### Crystals of space group P6_3mc: density, minimum direct gap and lattice parameter a

Here we have 7 crystals of space group P6_3mc, and for each one the density, minimum direct gap and lattice parameter a were calculated with vdW-DF-C09, using SIESTA 5.4.2.

```
crystal  density (g/cm³)  minimum direct gap (eV)  a (Å)
SiC                3.144                    3.289   3.10
GaS                3.928                    1.587   3.60
GaSe               4.973                    0.736   3.79
ZnS                4.093                    2.284   3.82
Al2TeSe            3.859                    1.295   3.93
Ga2TeSe            5.188                    0.350   3.95
CdS                4.787                    1.190   4.14
```

SiC comes out with the largest minimum direct gap in the table, 3.289 eV, while Ga2TeSe has the smallest, 0.350 eV. On the whole, the higher the density, the smaller the minimum direct gap, as a rule rather than without fail. Compare ZnS with Al2TeSe. The density is higher for ZnS (4.093 g/cm³ against 3.859 g/cm³), but the minimum direct gap of ZnS is larger (2.284 eV against 1.295 eV). The mean minimum direct gap is 0.794 eV for the 3 crystals that contain selenium and 2.087 eV for all the rest.